## Distance to the site's neighbours, change in volume per atom, substitution energy and maximum gap near the Fermi level across tin-doped crystals that contain arsenic

The following table collects calculated values of the distance to the site's neighbours, change in volume per atom, substitution energy and maximum gap near the Fermi level for 12 tin-doped crystals that contain arsenic. Each value was obtained with PBEsol, as implemented in the unnamed plane-wave code.

```
crystal,crystal structure,defect,mean distance to neighbours (Å),change in volume (%),substitution energy (eV),max. gap near the Fermi level (eV)
Al3GaSb2AsP,Pm,"Sn-doped, cell of 32 atoms",2.6284,-0.01,1.1,0.39
AlGa5As3P3,Cm,"Sn-doped, cell of 36 atoms",2.5539,1.37,1.8,0.51
AlGa2As3,Imm2,"Sn-doped, +0.75% biaxial strain in the (001) plane, cell of 30 atoms",2.5854,1.29,1.7,0.60
MgCdSi2As4,I-4,"Sn-doped, cell of 40 atoms",2.6621,1.34,1.5,0.64
FeAsS,P2_1/c,"Sn-doped, cell of 36 atoms",2.4900,1.49,1.2,0.65
Zn2CuAs2O8,P-1,"Sn-doped, cell of 26 atoms",1.9750,1.17,1.3,0.73
Al3Ga2InAs3P3,Cm,"Sn-doped, cell of 36 atoms",2.6136,2.03,2.1,0.93
AlAs,wurtzite,"Sn-doped, cell of 48 atoms",2.6694,1.19,1.6,1.16
Ga5AsP4,Cm,"Sn-doped, cell of 30 atoms",2.5392,1.99,1.7,1.23
AlAsN2O,Cc,"Sn-doped, cell of 30 atoms",2.1170,3.24,5.1,2.10
KNa2AsO4,I-42m,"Sn-doped, cell of 32 atoms",1.9616,3.26,3.5,3.24
LaAsO4,I4_1/a,"Sn-doped, cell of 24 atoms",1.9619,3.09,2.1,3.70
```

The change in volume per atom ranges from −0.01 % for Sn-doped Al3GaSb2AsP to 3.26 % for Sn-doped KNa2AsO4. The change in volume per atom and the substitution energy tend to increase together. The tendency does not hold for Sn-doped FeAsS and Sn-doped AlGa2As3. Of the two, Sn-doped FeAsS has the larger change in volume per atom, at 1.49 % compared with 1.29 %. Its substitution energy, however, is lower: 1.2 eV compared with 1.7 eV. The 4 crystals that contain oxygen have a mean change in volume per atom of 2.69 %. For the others, the mean is 1.34 %. The defect energies are for neutral defects. They refer to atoms exchanged with the pure elements.